Each row holds one of 10 crystals of space group R3m, together with its elastic constant C33, shear modulus and elastic constant C13. The values come from MACE-MPA-0 calculations run in MACE 0.3.16.

| crystal | C33 (GPa) | shear modulus (GPa) | C13 (GPa) |
|---|---|---|---|
| Ti2Nb2VN5 | 354.6 | 127.2 | 218.57 |
| RbLuSO | 98.9 | 36.3 | 29.46 |
| AlGaHgO4 | 262.2 | 32.8 | 105.60 |
| KNbO3 | 187.8 | 29.2 | 44.93 |
| Be3HgTe2S2 | 123.2 | 25.7 | 30.73 |
| SrZrAg2Sn2 | 99.0 | 22.2 | 47.99 |
| Al7GaAg4 | 107.9 | 17.4 | 52.19 |
| ZnSiSb2 | 70.8 | 14.0 | 28.48 |
| Mg2ZnCdTe4 | 66.0 | 13.4 | 23.41 |
| TlCdSbS | 62.5 | 12.1 | 27.82 |

- The highest shear modulus in the table belongs to Ti2Nb2VN5, at 127.2 GPa, and the lowest to TlCdSbS, at 12.1 GPa.
- Crystals with a higher elastic constant C33 mostly have a higher shear modulus as well, though the rule does not hold for every pair.
- Not every pair follows this. Be3HgTe2S2 has a higher elastic constant C33 than RbLuSO, 123.2 GPa against 98.9 GPa, yet its shear modulus is lower: 25.7 GPa against 36.3 GPa.